### Table of surface energy, minimum direct gap and electron affinity for films that contain gallium

This entry collects surface energy, minimum direct gap and electron affinity for 7 films that contain gallium. The values come from r2SCAN calculations carried out in GPAW 26.7.0.

| crystal | crystal structure | film | surface energy (J/m²) | minimum direct gap (eV) | electron affinity (eV) |
|---|---|---|---|---|---|
| Ga2SbAs(11-20) | P3m1 | 10.6 Å | 0.482 | 1.112 | 3.9 |
| GaAs(11-20) | wurtzite | 4.1 Å | 0.536 | 2.126 | 3.7 |
| GaIn2SbAs2(010) | Imm2 | 19.3 Å | 0.595 | 0.657 | 4.1 |
| AlGa4As5(100) | Imm2 | 4.0 Å | 0.601 | 2.029 | 3.6 |
| Al5GaSb6(010) | Cm | 13.2 Å | 0.669 | 1.493 | 4.0 |
| AlGaInAs3(010) | Imm2 | 6.2 Å | 0.751 | 1.057 | 4.7 |
| GaAlAs2(11-20) | R3m | 8.1 Å | 0.781 | 1.877 | 4.0 |

AlGaInAs3(010) has the largest electron affinity in the table, at 4.7 eV, while AlGa4As5(100) has the smallest, at 3.6 eV. On the whole, the electron affinity tends to be smaller where the minimum direct gap is larger. GaAlAs2(11-20) does not follow this pattern: its minimum direct gap is larger than that of Ga2SbAs(11-20) (1.877 eV against 1.112 eV), yet its electron affinity is larger (4.0 eV against 3.9 eV).